# Point defects in crystals that contain sodium: substitution energy and gap between filled and empty levels

For 14 point defects in crystals that contain sodium, we calculated the substitution energy and gap between filled and empty levels with PBE, using Quantum ESPRESSO. The results are collected in the table below.

```
crystal    crystal structure                      defect  substitution energy (eV)  gap between filled and empty levels (eV)
NaMo3Se3              P6_3/m   K-doped, cell of 28 atoms                      -0.4                                      0.00
KNaTa2O6              P4/mmm  Nb-doped, cell of 30 atoms                       0.7                                      2.03
Na2WO4                spinel   V-doped, cell of 28 atoms                       2.0                                      0.00
Cs2NaInF6              Fm-3m  Li-doped, cell of 40 atoms                       0.1                                      5.27
NaLiN2O6                 R-3  Cd-doped, cell of 40 atoms                       3.5                                      0.06
Na3Ag2Cl5               R-3m  Br-doped, cell of 30 atoms                       0.4                                      2.63
NaBr               rock salt  Cl-doped, cell of 32 atoms                      -0.3                                      4.09
NaCuO2                  C2/m  Li-doped, cell of 48 atoms                      -0.2                                      0.56
Na3BP2                P2_1/c  Ge-doped, cell of 24 atoms                       2.1                                      0.00
NaV2O4                  P2/m  Li-doped, cell of 28 atoms                      -0.5                                      0.02
NaNbO3                   R3c   N-doped, cell of 30 atoms                       5.1                                      0.00
Na3Li3Bi2              P-6m2  Te-doped, cell of 24 atoms                      -0.8                                      0.00
Na2ZnGeO4               C2/m  In-doped, cell of 32 atoms                       1.1                                      0.00
NaLi7O4                P-43m  Ag-doped, cell of 48 atoms                       2.3                                      3.41
```

Sorting by the gap between filled and empty levels does not put the substitution energy in any recognisable order here.

For the defect energies, the defects are taken as neutral and the atoms are exchanged with the pure elements.